Crystals that contain oxygen, calculated Debye temperature and shear modulus

The 18 crystals that contain oxygen in the table come with their Debye temperature and shear modulus. These are PBEsol results from VASP.

| crystal | structure | elastic Debye temperature (K) | shear modulus (GPa) |
|---|---|---|---|
| SrCrO3 | cubic perovskite | 663 | 112.98 |
| TiSiPb2O6 | P4/mmm | 530 | 111.56 |
| Al4SiO8 | C2/m | 870 | 109.79 |
| CsRbSb2O6 | Fm-3m | 529 | 100.55 |
| YTaSi2O8 | I-4m2 | 622 | 98.83 |
| ScTaO4 | Pc | 545 | 98.19 |
| NaLiTa2O6 | R32 | 506 | 84.31 |
| Mg4ZrSnO8 | P2/m | 620 | 80.87 |
| ScBO3 | R-3c | 746 | 80.65 |
| AlInO3 | C2/m | 515 | 66.25 |
| Sr3CaO4 | Pm-3m | 479 | 63.42 |
| Li3InCo2O6 | C2/m | 523 | 57.56 |
| Li7VO6 | R3 | 708 | 51.78 |
| W2S5O | I4/mmm | 351 | 44.16 |
| Sr4TeO3 | Pm-3m | 332 | 38.89 |
| SiO2 | Ima2 | 397 | 18.39 |
| ZnWO4 | F-43m | 205 | 10.82 |
| CsAuO | I4/mmm | 131 | 9.94 |

Al4SiO8 has the highest Debye temperature here (870 K). CsAuO has the lowest (131 K). On the whole, the Debye temperature is higher in crystals whose shear modulus is higher. TiSiPb2O6 and ScBO3 go against this tendency. TiSiPb2O6 has the higher shear modulus (111.56 GPa against 80.65 GPa), but its Debye temperature is lower (530 K against 746 K). Likewise, CsRbSb2O6 and Li7VO6 do not follow the tendency. The shear modulus is higher for CsRbSb2O6 (100.55 GPa) than for Li7VO6 (51.78 GPa). The Debye temperature of CsRbSb2O6 is nonetheless lower (529 K vs. 708 K). Compare TiSiPb2O6 and Al4SiO8. The shear modulus is almost equal (111.56 GPa and 109.79 GPa). The Debye temperature is clearly different (530 K and 870 K).